Table of mean nearest-neighbour distance and density for crystals of two elements

Here are mean nearest-neighbour distance and density for 9 crystals of two elements. The calculations used PBE and were carried out in VASP. The mean atomic mass follows directly from the formula of each crystal.

```
crystal   structure  mean nearest-neighbour distance (Å)  mean atomic mass (u)  density (g/cm³)
AlCu          Fd-3m                                 2.69                    45              5.5
LuMg3    Cu3Au type                                 3.26                    62              4.2
Mg2Cd          Cmcm                                 3.08                    54              4.1
Ti3Rh5         Pbam                                 2.58                    82              9.3
NbMo           R-3m                                 2.74                    94              9.1
MgAl2          Cmmm                                 2.92                    26              2.4
TaV            Cmme                                 2.58                   116             12.0
Pt5B         I4/mmm                                 2.28                   164             18.6
ZnAg         P4/mmm                                 2.76                    87              8.9
```

The mean nearest-neighbour distance ranges from 2.28 Å for Pt5B to 3.26 Å for LuMg3. The mean nearest-neighbour distances mostly run against the densities. A crystal with a higher density usually has a smaller mean nearest-neighbour distance. Compare LuMg3 with MgAl2. The density of LuMg3, 4.2 g/cm³, is higher than the 2.4 g/cm³ of MgAl2. The mean nearest-neighbour distance of LuMg3, 3.26 Å, is larger than the 2.92 Å of MgAl2. This goes against the tendency.